# Distance to the site's neighbours and change in volume per atom for point defects in crystals that contain aluminium

For 9 point defects in crystals that contain aluminium, the distance to the site's neighbours and change in volume per atom were calculated in UPET 0.3.1 with PET-OMat-S. The results are tabulated here.

\begin{tabular}{lrrrr}
\hline
crystal & crystal structure & defect & mean distance to neighbours (Å) & change in volume (\%) \\
\hline
AlInSbP & R3m & 25\% Be & 2.39 & -3.619 \\
Rb2KAlF6 & Fm-3m & Na-doped, cell of 40 atoms & 2.48 & -2.790 \\
Ti2AlC & P6\_3/mmc & 25\% Ge & 2.91 & -0.992 \\
AlPt3 & I4/mcm & Ni-doped, cell of 32 atoms & 2.73 & -0.947 \\
Zr3Hf2Al & R32 & Nb-doped, cell of 24 atoms & 3.14 & -0.824 \\
MnAlNi2 & Heusler & 12.5\% Cr & 2.50 & 0.038 \\
ScAlO3 & R3c & Ge-doped, cell of 40 atoms & 1.94 & 0.449 \\
Ti4AlN3 & P6\_3/mmc & 12.5\% In & 2.95 & 0.658 \\
AlGaO3 & R-3 & 25\% Zn & 2.07 & 2.815 \\
\hline
\end{tabular}

Of all entries, Nb-doped Zr3Hf2Al shows the largest distance to the site's neighbours (3.14 Å) and Ge-doped ScAlO3 the smallest distance to the site's neighbours (1.94 Å). No clear relation between the distance to the site's neighbours and the change in volume per atom is seen in this table. The distance to the site's neighbours of Na-doped Rb2KAlF6 and of MnAlNi2 with 12.5% Cr is almost equal, 2.48 Å against 2.50 Å. The change in volume per atom is not: −2.790 % against 0.038 %.